### Volume per atom and formation energy of crystals of space group C2

For 10 crystals of space group C2, volume per atom and formation energy were calculated with PBE+U using VASP 6.6.1. The results are tabulated below.

| crystal | volume per atom (Å³) | formation energy (eV/atom) |
|---|---|---|
| Sr4Fe9O17 | 13.0 | -2.087 |
| Li5NiSi2O8 | 10.7 | -2.514 |
| Li5Cr2Fe5O12 | 9.6 | -2.007 |
| V4MnCoO12 | 14.5 | -2.230 |
| Ba6Y2Fe4O15 | 16.9 | -2.791 |
| Li3V4CuO12 | 16.3 | -2.296 |
| Li5FeSi2O8 | 10.8 | -2.654 |
| Mn2Sn2PbO8 | 16.1 | -1.493 |
| Ca7CoPt2O12 | 12.8 | -2.549 |
| K2MnB4O9 | 13.5 | -2.517 |

No clear link between the formation energy and the volume per atom appears here. The largest volume per atom is found for Ba6Y2Fe4O15 and the smallest volume per atom for Li5Cr2Fe5O12, at 16.9 Å³ and 9.6 Å³. Separating the 4 crystals that contain lithium gives a mean volume per atom of 11.8 Å³ for them and 14.5 Å³ for the rest.